Band gap, electron affinity and ionisation energy of films with (001) faces

For each of 6 films with (001) faces, we calculated the band gap, electron affinity and ionisation energy with r2SCAN, using VASP 6.6.1.

```json
[
  {"crystal": "TiO2(001)", "crystal structure": "C2/m", "film": "18.8 Å", "band gap (eV)": 2.9, "electron affinity (eV)": 4.27, "ionisation energy (eV)": 7.217},
  {"crystal": "MgC2(001)", "crystal structure": "I4/mmm", "film": "8.4 Å", "band gap (eV)": 3.0, "electron affinity (eV)": 4.10, "ionisation energy (eV)": 7.064},
  {"crystal": "InI(001)", "crystal structure": "Cmcm", "film": "4.7 Å", "band gap (eV)": 2.3, "electron affinity (eV)": 3.24, "ionisation energy (eV)": 5.528},
  {"crystal": "RhSbS(001)", "crystal structure": "P2_13", "film": "12.0 Å", "band gap (eV)": 0.4, "electron affinity (eV)": 4.62, "ionisation energy (eV)": 5.022},
  {"crystal": "CdSb(001)", "crystal structure": "Pbca", "film": "8.5 Å", "band gap (eV)": 1.0, "electron affinity (eV)": 3.69, "ionisation energy (eV)": 4.726},
  {"crystal": "Li4HN(001)", "crystal structure": "I4_1/a", "film": "12.3 Å", "band gap (eV)": 1.2, "electron affinity (eV)": 1.22, "ionisation energy (eV)": 2.435}
]
```

Where the band gap is larger, the ionisation energy is usually higher too. The trend has exceptions. Li4HN(001) has a larger band gap than RhSbS(001) (1.2 eV against 0.4 eV), yet its ionisation energy, 2.435 eV, is lower than that of RhSbS(001), 5.022 eV. At the two ends of the ionisation energy range stand TiO2(001), at the top with 7.217 eV, and Li4HN(001), at the bottom with 2.435 eV.